The table below lists the ionisation energy and band gap of 12 films with (11-20) faces, all calculated with PBE0@PBE in GPAW. The structures were not relaxed with the same method: that step was done earlier with PBEsol.

| crystal | crystal structure | film | ionisation energy (eV) | band gap (eV) |
|---|---|---|---|---|
| TlBiS2(11-20) | R-3m | 8.2 Å | 5.483 | 2.7 |
| InBSbP(11-20) | P3m1 | 3.9 Å | 5.815 | 2.1 |
| Al2GaP3(11-20) | P3m1 | 5.8 Å | 6.405 | 1.8 |
| Al2InAsP2(11-20) | P3m1 | 4.0 Å | 6.492 | 3.4 |
| MgZnO2(11-20) | R-3m | 7.5 Å | 6.497 | 3.3 |
| InAlN2(11-20) | P3m1 | 6.6 Å | 6.577 | 2.9 |
| Ga3AlN4(11-20) | P3m1 | 4.7 Å | 6.759 | 3.4 |
| ZnCdSeS(11-20) | R3m | 8.1 Å | 6.931 | 3.5 |
| GaAlN2(11-20) | P3m1 | 7.9 Å | 6.956 | 4.1 |
| ZnSe(11-20) | wurtzite | 6.0 Å | 6.985 | 4.1 |
| NaTaO3(11-20) | R3c | 11.0 Å | 8.105 | 5.5 |
| Al2O3(11-20) | R-3c | 7.2 Å | 8.667 | 5.8 |

As a rule, the ionisation energy and the band gap rise together here, although the rule need not hold for every pair. Not every pair follows this. Although Al2GaP3(11-20) has a higher ionisation energy than TlBiS2(11-20) (6.405 eV against 5.483 eV), its band gap is smaller (1.8 eV against 2.7 eV). A mean ionisation energy of 7.756 eV is found for the 3 crystals that contain oxygen, and one of 6.489 eV for the rest. The ionisation energy ranges from 5.483 eV for TlBiS2(11-20) up to 8.667 eV for Al2O3(11-20).